Calculations with PBEsol in the unnamed plane-wave code gave the mean nearest-neighbour distance and band gap of 13 films that contain mercury, which are listed in the table.

| crystal | crystal structure | film | mean nearest-neighbour distance (Å) | band gap (eV) |
|---|---|---|---|---|
| ThHg2(11-20) | P6_3/mmc | 4.8 Å | 3.174 | 0.0 |
| Ti4HgPbC2(11-20) | P-6m2 | 7.8 Å | 2.257 | 0.0 |
| Th3Zn4Hg2(11-20) | – | 7 Å, Zn at the surface | 2.837 | 0.0 |
| Mg3Cu20Hg2P10(001) | – | 9 Å, Hg at the surface | 2.297 | 0.0 |
| Al21Ag5Hg2(11-20) | – | 10 Å, Hg at the surface | 2.737 | 0.0 |
| Cd5HgO6(010) | C2/m | 10.0 Å | 2.272 | 0.0 |
| Hg5Si2Ge3S5(11-20) | – | 9 Å, Si at the surface | 2.429 | 0.5 |
| ZnHgSe2(100) | – | 11 Å, Se at the surface | 2.450 | 0.8 |
| KHgAs(11-20) | P6_3/mmc | 4.5 Å | 2.729 | 1.1 |
| Mg2Zn2HgSe5(100) | I-4m2 | 8.3 Å | 2.461 | 1.4 |
| Zn3Hg2S5(11-20) | R3m | 7.8 Å | 2.326 | 1.5 |
| Zn3Hg2Se5(100) | Imm2 | 4.1 Å | 2.412 | 1.8 |
| Zn2CdHgS4(11-20) | P3m1 | 5.9 Å | 2.320 | 2.0 |

No clear connection between the band gap and the mean nearest-neighbour distance appeared in these data. The 6 crystals that contain zinc had a mean band gap of 1.2 eV, the others one of 0.2 eV.